**Computed Young's modulus and minimum direct gap across crystals of two elements**

For this screening we calculated the Young's modulus and minimum direct gap of 11 crystals of two elements using BLYP as implemented in SIESTA, and the results are collected in the table.

| crystal | Young's modulus (GPa) | minimum direct gap (eV) |
|---|---|---|
| YF3 (ReO3 type) | 83 | 7.71 |
| WO3 (P6/mmm) | 269 | 1.23 |
| MgF2 (fluorite) | 127 | 6.67 |
| SrF2 (fluorite) | 84 | 6.75 |
| WO3 (P4/nmm) | 206 | 0.45 |
| ScF3 (ReO3 type) | 98 | 6.54 |
| CaF2 (fluorite) | 93 | 7.25 |
| WO3 (ReO3 type) | 304 | 1.53 |
| Si3N4 (I-43d) | 377 | 4.23 |
| AlN (wurtzite) | 309 | 4.21 |
| AlN (rock salt) | 455 | 5.28 |

The Young's modulus spans from 83 GPa for YF3 up to 455 GPa for AlN (rock salt). There is a general tendency for a larger minimum direct gap to come with a lower Young's modulus, with some exceptions. An exception to this trend shows up with AlN (rock salt) and WO3 (P4/nmm). Although AlN (rock salt) has the larger minimum direct gap of the two (5.28 eV against 0.45 eV), its Young's modulus is higher, at 455 GPa against 206 GPa.